The following table collects calculated values of the Young's modulus, mean nearest-neighbour distance, density and formation energy for 11 crystals of space group Cc. Each value was obtained with PET-OMat-S, as implemented in UPET.

| crystal | Young's modulus (GPa) | mean nearest-neighbour distance (Å) | density (g/cm³) | formation energy (eV/atom) |
|---|---|---|---|---|
| Hf3TiN2 | 277 | 2.1763 | 11.4 | −1.2887 |
| MgZnTeSe | 49 | 2.5734 | 4.3 | −0.8110 |
| BaPI | 24 | 2.8875 | 4.4 | −0.7702 |
| AlGaSe3 | 34 | 2.3925 | 4.2 | −0.7091 |
| HfAu2S3 | 11 | 2.3412 | 6.3 | −0.6834 |
| PdPtSi2 | 165 | 2.4423 | 9.8 | −0.6035 |
| Cd3TeSeS | 41 | 2.6442 | 5.2 | −0.5629 |
| GaIn2AsP2 | 85 | 2.4733 | 4.8 | −0.2725 |
| NbGaBi | 108 | 2.8271 | 9.3 | 0.0111 |
| NbInBi | 98 | 2.9161 | 9.6 | 0.0506 |
| NbAlBi | 103 | 2.8275 | 8.2 | 0.0709 |

- The Young's modulus ranges from 11 GPa for HfAu2S3 to 277 GPa for Hf3TiN2.
- Crystals with a higher density tend to have a higher Young's modulus as well.
- The tendency does not hold for HfAu2S3 and MgZnTeSe: HfAu2S3 has the higher density, 6.3 g/cm³ against 4.3 g/cm³, but a lower Young's modulus, 11 GPa against 49 GPa.
- Among the 3 entries that contain selenium, the mean Young's modulus is 41 GPa. Among the other entries, it is 109 GPa.
- The series NbAlBi 103 GPa, NbGaBi 108 GPa, NbInBi 98 GPa shows no steady trend in the Young's modulus as one element moves down its group.